Films with (110) faces: calculated surface energy and mean nearest-neighbour distance

Listed below are the surface energy and mean nearest-neighbour distance of 14 films with (110) faces, as calculated using PET-OMAD-S and the UPET 0.3.1 code.

```
crystal        crystal structure    film  surface energy (J/m²)  mean nearest-neighbour distance (Å)
TaAlOs2(110)             Heusler   6.5 Å                    3.0                               2.6188
V8Au(110)                 I4/mmm   6.3 Å                    3.0                               2.5231
NbP(110)                  I4_1md   7.1 Å                    2.4                               2.4542
Ti2AlCu(110)                Pmmm   7.0 Å                    1.8                               2.6375
Ti2CuAg(110)                P4mm   4.5 Å                    1.8                               2.5383
RuSi(110)              CsCl type  12.5 Å                    1.8                               2.4656
AuPt(110)                 P4/mmm   8.0 Å                    1.6                               2.7540
MgTaN2(110)               P4/mmm   8.7 Å                    1.2                               2.1121
InP(110)             zinc blende  14.5 Å                    0.7                               2.5288
SnS(110)                    Pnma   7.5 Å                    0.4                               2.6034
InCuSe2(110)               I-42d   4.2 Å                    0.3                               2.4117
Na3Sb(110)                 Fm-3m   5.3 Å                    0.3                               3.0819
CuCl(110)            zinc blende   3.8 Å                    0.1                               2.1962
Cs2PtBr6(110)              Fm-3m   3.9 Å                    0.1                               2.7101
```

Of all entries, Na3Sb(110) shows the largest mean nearest-neighbour distance, 3.0819 Å, and MgTaN2(110) the smallest, 2.1121 Å. No clear relation between the mean nearest-neighbour distance and the surface energy is apparent in these data.